For 8 crystals of two elements we calculated the product of resistivity and mean free path and volume per atom with PBE, using ABINIT, and the results are collected in the following table.

```
crystal           resistivity × mean free path (×10⁻¹⁶ Ω m²)  volume per atom (Å³)
WC (WC type)                                           26.85                  10.5
LiAs (P4/mmm)                                           8.67                  16.3
WSi (WC type)                                          18.23                  15.0
LiBi (P4/mmm)                                          10.15                  24.1
WN (WC type)                                            5.27                  10.3
TiMo (CsCl type)                                        3.72                  15.9
LiMg (P4/mmm)                                           9.87                  20.3
TaMo (CsCl type)                                        6.95                  16.8
```

The product of resistivity and mean free path spans from 3.72 ×10⁻¹⁶ Ω m² for TiMo to 26.85 ×10⁻¹⁶ Ω m² for WC. In this table the volume per atom and the product of resistivity and mean free path are not related in any clear way. Compare WC and WN. Their volumes per atom are close, at 10.5 Å³ and 10.3 Å³, while the product of resistivity and mean free path is 26.85 ×10⁻¹⁶ Ω m² for WC and 5.27 ×10⁻¹⁶ Ω m² for WN. The mean product of resistivity and mean free path is 16.78 ×10⁻¹⁶ Ω m² for the 3 crystals that contain tungsten and 7.87 ×10⁻¹⁶ Ω m² for those that do not.

With PBE, we expect volumes that are slightly too large and, as a result, densities that are slightly too low.